# Density of states near the Fermi level and substitution energy: results for point defects in crystals that contain chromium

For 18 point defects in crystals that contain chromium, we calculated density of states near the Fermi level and substitution energy with PBEsol in Quantum ESPRESSO. The results are in the table.

```
crystal    crystal structure                                                             defect  DOS within 0.4 eV of the Fermi level (states/eV per atom)  substitution energy (eV)
TaCrO4                  Cmmm                                          W-doped, cell of 24 atoms                                                       0.20                      2.75
Cr2AlC              P6_3/mmc                                         Pb-doped, cell of 32 atoms                                                       0.90                      2.31
Cr2AlB2                 Cmmm  Cd-doped, +1% biaxial strain in the (100) plane, cell of 25 atoms                                                       0.60                      2.30
CrO2                P4_2/mnm                                         Sb-doped, cell of 24 atoms                                                       0.31                      1.86
NbCrN                 P4/nmm                                          W-doped, cell of 24 atoms                                                       0.40                      1.78
CrB                     Cmcm                                          P-doped, cell of 24 atoms                                                       0.69                      1.43
TiCrN2                P4/mmm                                         Co-doped, cell of 32 atoms                                                       0.45                      1.40
Cr4AlGaC2              P-6m2                                         Cd-doped, cell of 32 atoms                                                       0.86                      1.14
Sr3CrN3               P6_3/m                                         Fe-doped, cell of 28 atoms                                                       0.32                      1.08
Nb2Cr2CN                P4mm                                          W-doped, cell of 24 atoms                                                       0.44                      1.03
CrFeB4                 P-6m2                                         Ni-doped, cell of 24 atoms                                                       0.45                      0.92
Cr3Si                  Fm-3m                                         Mo-doped, cell of 32 atoms                                                       0.95                      0.52
CrSi2                 I4/mmm                                         Re-doped, cell of 27 atoms                                                       0.17                      0.23
CrN                rock salt                                         Mo-doped, cell of 32 atoms                                                       0.84                     -0.09
TaNbCr4                F-43m                                         Ti-doped, cell of 24 atoms                                                       0.91                     -0.14
CrCo2Si              Heusler                                         Nb-doped, cell of 32 atoms                                                       0.69                     -0.19
Cr2CuS4               spinel                                         Li-doped, cell of 28 atoms                                                       0.44                     -1.04
Hf4CrN5                 I4/m                                          O-doped, cell of 30 atoms                                                       0.39                     -1.42
```

Sorted by substitution energy, the crystals show no clear pattern in density of states near the Fermi level. Of the crystals, 3 contain aluminium. Their mean density of states near the Fermi level is 0.79 states/eV per atom, against 0.51 states/eV per atom for the others. The energies refer to neutral defects. Atoms added or removed come from or go to the pure elements.